### Calculated maximum shift of a host atom and maximum gap near the Fermi level for hydrogen interstitials

Table of maximum shift of a host atom and maximum gap near the Fermi level for 10 hydrogen interstitials. The calculations were done in GPAW with PBE+D3(BJ).

| crystal | crystal structure | defect | max. shift of a host atom (Å) | max. gap near the Fermi level (eV) |
|---|---|---|---|---|
| W2Mo2Se3S5 | P3m1 | H interstitial, cell of 37 atoms | 0.1 | 0.22 |
| ZrHfSe2S2 | Pm | H interstitial, cell of 25 atoms | 0.1 | 0.42 |
| Mo4Se3S5 | Pm | H interstitial, cell of 25 atoms | 0.1 | 0.44 |
| WMoTeSe3 | P3m1 | H interstitial, cell of 25 atoms | 0.0 | 0.44 |
| GaIn3Se4 | P3m1 | H interstitial, cell of 33 atoms | 0.3 | 0.45 |
| Ga4Te2SeS | P3m1 | H interstitial, cell of 33 atoms | 0.7 | 0.46 |
| W2SeS3 | P3m1 | H interstitial, cell of 25 atoms | 0.1 | 0.50 |
| GaSe | R3m | H interstitial, cell of 29 atoms | 0.5 | 0.64 |
| Ga8Se7S | P3m1 | H interstitial, cell of 49 atoms | 0.5 | 0.71 |
| BiF5 | I4/m | H interstitial, cell of 25 atoms | 0.4 | 3.50 |

The maximum gap near the Fermi level runs from 0.22 eV for the H interstitial in W2Mo2Se3S5 up to 3.50 eV for the H interstitial in BiF5. Maximum gap near the Fermi level and maximum shift of a host atom tend to go up together here: where the maximum gap near the Fermi level is larger, the maximum shift of a host atom is mostly larger as well. Compare the H interstitial in BiF5 with the H interstitial in Ga4Te2SeS: maximum gap near the Fermi level is 3.50 eV and 0.46 eV, maximum shift of a host atom is 0.4 Å and 0.7 Å. So the H interstitial in BiF5 has the larger maximum gap near the Fermi level but the smaller maximum shift of a host atom.